**Calculated lattice parameter a and shear modulus for crystals of space group P4/mmm that contain sulfur**

Calculated data: lattice parameter a and shear modulus of 8 crystals of space group P4/mmm that contain sulfur. Method: PBEsol. Program: Quantum ESPRESSO.

\begin{tabular}{lrr}
\hline
crystal & a (Å) & shear modulus (GPa) \\
\hline
LaSc2S4I & 4.7737 & 14.5 \\
Ba2SeS & 4.5639 & 24.3 \\
Pb2SeS & 4.2447 & 30.6 \\
Ca2SeS & 4.0662 & 38.3 \\
CaYSbS & 4.1995 & 38.9 \\
Mg2SeS & 3.7637 & 48.9 \\
CaYAsS & 4.0269 & 49.2 \\
CaYPS & 3.9607 & 53.3 \\
\hline
\end{tabular}

Shear modulus and lattice parameter a tend to move in opposite directions. Where the shear modulus is higher, the lattice parameter a is mostly smaller. Compare CaYSbS with Ca2SeS. CaYSbS has the higher shear modulus (38.9 GPa against 38.3 GPa), but its lattice parameter a is larger (4.1995 Å against 4.0662 Å). For CaYPS 3.9607 Å, CaYAsS 4.0269 Å, CaYSbS 4.1995 Å, only one element differs, going down its group. Each step raises the lattice parameter a.